Listed here are 7 crystals that contain iridium with their mean nearest-neighbour distance, product of resistivity and mean free path, formation energy and Drude plasma energy. The values come from calculations with PBEsol, run in VASP 6.6.1.

```
crystal             mean nearest-neighbour distance (Å)  resistivity × mean free path (×10⁻¹⁶ Ω m²)  formation energy (eV/atom)  Drude plasma energy (eV)
Cu2AgIr (C2/m)                                    2.610                                        9.70                       0.237                       5.2
NiIr (P3m1)                                       2.506                                        6.07                       0.084                       5.6
LiIr (WC type)                                    2.638                                        7.93                      -0.195                       7.1
Ir2SiGe (P4/mmm)                                  2.575                                        8.90                      -0.285                       6.4
Al4CuIr (I422)                                    2.545                                       11.52                      -0.432                       5.7
AlPtIr (P3m1)                                     2.532                                       10.18                      -0.549                       6.1
YIr2 (cubic Laves)                                2.802                                       25.24                      -0.798                       2.5
```

Cu2AgIr shows the highest formation energy in the table (0.237 eV/atom), while YIr2 shows the lowest (-0.798 eV/atom). In most cases, a crystal whose product of resistivity and mean free path is larger has a lower formation energy. Compared with LiIr, Cu2AgIr has a larger product of resistivity and mean free path, 9.70 ×10⁻¹⁶ Ω m² against 7.93 ×10⁻¹⁶ Ω m². Even so, its formation energy of 0.237 eV/atom is higher than that of LiIr, -0.195 eV/atom.